Calculations with Quantum ESPRESSO 7.5 at the PBE level furnish the density of states near the Fermi level, density and mean nearest-neighbour distance of the 14 crystals of space group C2/m collected in the following table. It should be borne in mind that the mean atomic mass follows from the formula rather than from the calculations.

| crystal | mean atomic mass (u) | DOS within 0.2 eV of the Fermi level (states/eV per atom) | density (g/cm³) | mean nearest-neighbour distance (Å) |
|---|---|---|---|---|
| In2AuSn2 | 133 | 0.439 | 8.584 | 3.01 |
| In4Sn | 116 | 0.454 | 7.083 | 3.30 |
| Hf3NbN4 | 86 | 0.329 | 12.334 | 2.23 |
| Ti2Nb5 | 80 | 1.575 | 7.438 | 2.82 |
| SnO | 67 | 0.165 | 5.730 | 2.21 |
| WMoSi4 | 65 | 0.087 | 7.974 | 2.61 |
| VW2Si6 | 65 | 0.315 | 8.092 | 2.58 |
| MgZn2Hg2O5 | 64 | 0.111 | 8.679 | 2.15 |
| NiCu6 | 63 | 0.434 | 8.912 | 2.53 |
| NiCu4 | 63 | 0.478 | 8.931 | 2.52 |
| Al3Ni2Cu2 | 46 | 0.395 | 6.125 | 2.51 |
| V2H | 34 | 0.732 | 5.903 | 1.79 |
| CrFeB8 | 19 | 0.115 | 4.385 | 1.78 |
| Mg2MnB6 | 19 | 0.293 | 3.467 | 1.96 |

At 3.30 Å, the mean nearest-neighbour distance of In4Sn is the largest in the table, whereas that of CrFeB8, at 1.78 Å, is the smallest. The mean nearest-neighbour distance and the mean atomic mass broadly rise together: where the one is larger, the other is usually higher as well. The tendency does not hold for NiCu6 and SnO. Although the mean nearest-neighbour distance of NiCu6 is larger (2.53 Å as against 2.21 Å), its mean atomic mass of 63 u is lower than the 67 u of SnO.

It is usual for PBE to give slightly too large a volume, and therefore slightly too low a density.